### Distance to the site's neighbours and maximum gap near the Fermi level of point defects in crystals that contain silicon

For 7 point defects in crystals that contain silicon, the distance to the site's neighbours and maximum gap near the Fermi level were calculated with r2SCAN in the unnamed code, and the results are collected below.

| crystal | crystal structure | defect | mean distance to neighbours (Å) | max. gap near the Fermi level (eV) |
|---|---|---|---|---|
| MgSiN2 | Pna2_1 | F-doped, cell of 32 atoms | 1.874 | 3.26 |
| In2Si2O7 | C2/m | S-doped, cell of 44 atoms | 2.071 | 2.77 |
| SiN2 | Pa-3 | Na-doped, cell of 48 atoms | 2.123 | 5.11 |
| CdAg2SiS4 | Pmn2_1 | Se-doped, cell of 32 atoms | 2.267 | 1.43 |
| SiS2 | – | 11.1% Ga, sheet | 2.419 | 1.59 |
| SiGe3 | P-4m2 | Ga-doped, cell of 64 atoms | 2.429 | 0.49 |
| Si7Ge3 | Imm2 | 16.7% As | 2.450 | 0.57 |

Among these crystals, F-doped MgSiN2 has the smallest distance to the site's neighbours, 1.874 Å, and Si7Ge3 with 16.7% As the largest, 2.450 Å. On the whole, the distance to the site's neighbours is smaller where the maximum gap near the Fermi level is larger, although the rule is not strict. Not every pair fits, however. Compared with F-doped MgSiN2, Na-doped SiN2 has the larger maximum gap near the Fermi level, 5.11 eV against 3.26 eV, and still its distance to the site's neighbours of 2.123 Å is larger than the 1.874 Å of F-doped MgSiN2.